This table gives computed Poisson's ratio, elastic constant C44 and maximum zone-centre phonon frequency without LO shift for 14 crystals of two elements. The calculations used PET-OMAD-S as implemented in UPET.

| crystal | structure | Poisson's ratio | C44 (GPa) | max. phonon at Γ, no LO shift (cm⁻¹) |
|---|---|---|---|---|
| HgTe | zinc blende | 0.3921 | 15 | 108.59 |
| ZnAg3 | Cu3Au type | 0.3485 | 50 | 181.30 |
| RhBi | NiAs type | 0.3468 | 67 | 205.98 |
| W2Ge3 | I4/mmm | 0.3188 | 53 | 219.19 |
| In3Os | P4_2/mnm | 0.2677 | 71 | 232.27 |
| PtGe | zinc blende | 0.4934 | 0 | 236.22 |
| TiMo | CsCl type | 0.4475 | 10 | 272.66 |
| Sc2Se3 | R-3c | 0.3027 | 39 | 290.54 |
| CdS | P6_3mc | 0.3753 | 14 | 291.99 |
| V3Pt | Pm-3n | 0.3041 | 86 | 297.22 |
| SiSn | zinc blende | 0.2722 | 39 | 339.18 |
| BaS3 | P-42_1m | 0.2525 | 26 | 460.27 |
| TaB2 | P6/mmm | 0.2232 | 222 | 777.27 |
| SiO2 | rutile | 0.2085 | 236 | 910.68 |

The Poisson's ratio spans from 0.2085 for SiO2 to 0.4934 for PtGe. We observe an inverse trend between the Poisson's ratio and the elastic constant C44. Exceptions may occur. Compare RhBi with BaS3. The Poisson's ratio is higher for RhBi (0.3468 against 0.2525). The elastic constant C44 is higher for RhBi (67 GPa against 26 GPa).